Data set: crystals with the zinc-blende structure and their lattice parameter a and density

This exercise uses calculated data for 9 crystals with the zinc-blende structure. The table gives lattice parameter a and density, obtained with PET-OMat-S in UPET.

| crystal | a (Å) | density (g/cm³) |
|---|---|---|
| HgSe | 6.2707 | 7.531 |
| NbN | 4.7882 | 6.469 |
| NiAs | 5.2820 | 6.022 |
| BiSb | 7.1479 | 6.016 |
| CuI | 6.0618 | 5.679 |
| CrSb | 6.1275 | 5.017 |
| NiSi | 5.1382 | 4.249 |
| AlSb | 6.2301 | 4.086 |
| MgSe | 5.9990 | 3.177 |

The highest density in the table belongs to HgSe, at 7.531 g/cm³. The lowest belongs to MgSe, at 3.177 g/cm³. Now we compare the density with the lattice parameter a. In this table, no clear relation between them can be seen.